## Computed minimum direct gap, elastic constant C33 and elastic constant C12 for crystals of space group P-3m1

This table gathers 20 crystals of space group P-3m1 and gives the minimum direct gap, elastic constant C33 and elastic constant C12 of each, as PBE predicts them in VASP.

```
crystal     minimum direct gap (eV)  C33 (GPa)  C12 (GPa)
LaYGa2O6                       2.74        216     103.28
La2O3                          3.98        129     118.51
CsKI2                          3.76         18       6.95
AlInCu2O4                      1.21        407      80.79
Cs2GaAgCl6                     2.36         30       6.63
Li2HfN2                        2.69        193      66.19
LaScAl2O6                      3.89        265     116.11
CsLi3O2                        2.13         11      13.95
K2BaS2                         2.76         31      18.83
In2O3                          0.54         83     147.27
CdPb2S3                        0.83         88      46.90
ScAlInN3                       1.44        428     124.51
CdSn2S3                        0.27         84      45.91
Cs2TiF6                        4.85         23      16.32
CsNaI2                         3.54         24       7.51
CdPb2Te2Se                     0.71         62      32.68
ScAlAg2O4                      2.21        375      75.26
CsLiI2                         3.50         33       7.44
Y2O3                           4.41        171     137.60
SrMg2Bi2                       0.41         57      20.78
```

Between Cs2GaAgCl6, at 6.63 GPa, and In2O3, at 147.27 GPa, lie the elastic constants C12 of all the other crystals. Where the elastic constant C12 is higher, the elastic constant C33 tends to be higher too.

With an elastic constant C12 of 147.27 GPa, In2O3 outranks ScAlAg2O4 at 75.26 GPa. Its elastic constant C33, however, comes out lower: 83 GPa for In2O3 against 375 GPa for ScAlAg2O4. In the series CsLiI2 7.44 GPa, CsNaI2 7.51 GPa, CsKI2 6.95 GPa, only one element changes, moving down a group of the periodic table, yet the elastic constant C12 neither rises nor falls all the way.